The table below lists the band gap and effective electron mass of 6 crystals of two elements, all calculated with revPBE in Quantum ESPRESSO 7.5.

| crystal | band gap (eV) | electron mass (mₑ) |
|---|---|---|
| BN (wurtzite) | 5.3 | 0.42 |
| BN (zinc blende) | 4.5 | 0.39 |
| AlN (wurtzite) | 4.0 | 0.29 |
| GaN (wurtzite) | 1.7 | 0.16 |
| GaP (zinc blende) | 1.5 | 0.10 |
| InP (zinc blende) | 0.4 | 0.04 |

Of the crystals in the table, BN (wurtzite) has the largest effective electron mass (0.42 mₑ) and InP has the smallest effective electron mass (0.04 mₑ). Every crystal holds the same position in the ranking by band gap as in the ranking by effective electron mass. Along BN (wurtzite) 0.42 mₑ, AlN 0.29 mₑ, GaN 0.16 mₑ the effective electron mass drops with each step down the group.